# Data brief on films that contain copper: surface energy, work function and density of states near the Fermi level

This brief covers 9 films that contain copper. The surface energy, work function and density of states near the Fermi level in the table come from my PBE calculations in GPAW.

| crystal | crystal structure | film | surface energy (J/m²) | work function (eV) | DOS within 0.2 eV of the Fermi level (states/eV per atom) |
|---|---|---|---|---|---|
| FeCu3(110) | P4/mmm | 3.6 Å | 1.61 | 4.5 | 0.539 |
| NiCu4(001) | C2/m | 5.4 Å | 1.53 | 4.5 | 0.547 |
| Zn2Cu3(001) | Immm | 6.7 Å | 1.46 | 4.3 | 0.283 |
| ScInCu2(110) | Heusler | 9.1 Å | 1.28 | 4.0 | 0.626 |
| YCu(110) | CsCl type | 9.8 Å | 1.05 | 3.2 | 0.856 |
| Sr2CuO3(010) | Immm | 4.0 Å | 0.88 | 3.5 | 0.710 |
| Cu2Sb(100) | P4/nmm | 8.1 Å | 0.77 | 4.7 | 0.387 |
| CuAu3Sn4(100) | C2/m | 11.0 Å | 0.77 | 4.5 | 0.514 |
| CuS2(100) | Pnnm | 11.8 Å | 0.40 | 5.2 | 0.457 |

The density of states near the Fermi level and the work function tend to move in opposite directions in this table. Compare FeCu3(110) with Zn2Cu3(001): FeCu3(110) has the higher density of states near the Fermi level (0.539 states/eV per atom versus 0.283 states/eV per atom), but a work function (4.5 eV) that is larger than that of Zn2Cu3(001) (4.3 eV).